Given below are mean nearest-neighbour distance and minimum direct gap of 7 crystals that contain oxygen, as calculated with r2SCAN+D3(BJ) using the unnamed code.

```
crystal    structure  mean nearest-neighbour distance (Å)  minimum direct gap (eV)
LaTi2AuO6     P4/mmm                               2.0842                      2.2
LaScAl2O6      P-3m1                               1.9256                      4.2
SiO2          P6_322                               1.6053                      6.3
GaIn3O6           R3                               2.0396                      2.2
GeO2          P6_222                               1.7264                      4.1
ZnGeO3           R-3                               1.8908                      3.4
BaLuIO2         Cmcm                               2.5259                      3.3
```

Where the mean nearest-neighbour distance is larger, the minimum direct gap is usually smaller. The trend is not followed by BaLuIO2 and GaIn3O6. The mean nearest-neighbour distance of BaLuIO2 is larger (2.5259 Å, against 2.0396 Å for GaIn3O6), while the minimum direct gap of BaLuIO2, at 3.3 eV, is larger than the 2.2 eV of GaIn3O6. The mean nearest-neighbour distance ranges from 1.6053 Å for SiO2 to 2.5259 Å for BaLuIO2.